The distance to the site's neighbours, substitution energy and change in volume per atom in this table come from PBEsol calculations in VASP and cover 20 point defects in crystals that contain aluminium.

| crystal | crystal structure | defect | mean distance to neighbours (Å) | substitution energy (eV) | change in volume (%) |
|---|---|---|---|---|---|
| AlIn5N6 | P3m1 | C-doped, cell of 36 atoms | 2.1475 | 3.20 | 0.4 |
| AlGa5N6 | R3 | P-doped, cell of 48 atoms | 2.2076 | 2.41 | 2.6 |
| Al2Ga3InN6 | P-4m2 | Pb-doped, cell of 48 atoms | 2.2268 | 2.39 | 1.0 |
| Al2PN | P3m1 | Si-doped, cell of 36 atoms | 2.3495 | 2.23 | 0.0 |
| AlInO3 | R3c | Si-doped, cell of 40 atoms | 1.8335 | 2.22 | -0.4 |
| V3Al3N8 | R3 | Ga-doped, cell of 28 atoms | 1.9238 | 1.84 | 0.6 |
| ZnAl2O4 | spinel | Ga-doped, cell of 28 atoms | 1.9703 | 1.71 | 1.6 |
| Sc6AlInC2 | P4/mmm | W-doped, cell of 30 atoms | 2.1099 | 1.65 | -2.0 |
| GaAlAs2 | P-4m2 | Sn-doped, cell of 32 atoms | 2.6492 | 1.37 | 2.1 |
| AlPtMo6 | Pm-3 | Au-doped, cell of 32 atoms | 2.7910 | 1.13 | 0.3 |
| AlGaInSb3 | Pmm2 | Si-doped, cell of 24 atoms | 2.4667 | 1.01 | -2.1 |
| Al2Pt | antifluorite | In-doped, cell of 24 atoms | 2.6518 | 0.91 | 1.7 |
| Ti2TaAl5 | P4/mmm | W-doped, cell of 32 atoms | 2.7767 | 0.56 | -0.6 |
| Al2Cu | P-3m1 | Li-doped, +2% biaxial strain in the (0001) plane, cell of 27 atoms | 2.7397 | 0.13 | 0.7 |
| HfAl3 | I4/mmm | Ti-doped, cell of 32 atoms | 2.8391 | 0.06 | -0.9 |
| Ta3Al5 | P4/mmm | Zn-doped, cell of 32 atoms | 2.8278 | 0.04 | -0.3 |
| AlIn2Sb3 | I-4m2 | Ga-doped, cell of 30 atoms | 2.6821 | 0.03 | 0.0 |
| AlCu | WC type | Li-doped, cell of 36 atoms | 2.6827 | -0.06 | 0.4 |
| Al4Ni3Cu | P4/mmm | Pd-doped, cell of 32 atoms | 2.5805 | -0.36 | 1.3 |
| Al2NiAgRu | I4mm | Pt-doped, cell of 25 atoms | 2.8045 | -1.09 | -0.6 |

- Crystals with a larger distance to the site's neighbours mostly have a lower substitution energy, though not in every case.
- One case against the trend: for Au-doped AlPtMo6 the distance to the site's neighbours is 2.7910 Å and the substitution energy is 1.13 eV, for Pd-doped Al4Ni3Cu the distance to the site's neighbours is 2.5805 Å and the substitution energy is -0.36 eV. The larger distance to the site's neighbours here comes with the higher substitution energy.
- A further case is C-doped AlIn5N6 compared with Si-doped AlInO3. Its distance to the site's neighbours is larger (2.1475 Å versus 1.8335 Å), and still the substitution energy comes out higher for C-doped AlIn5N6, at 3.20 eV against 2.22 eV for Si-doped AlInO3.
- The distance to the site's neighbours hardly separates Au-doped AlPtMo6 (2.7910 Å) from Pt-doped Al2NiAgRu (2.8045 Å). The substitution energy does: 1.13 eV against -1.09 eV.

The defect energies assume neutral defects and atoms taken from or given to the pure elements.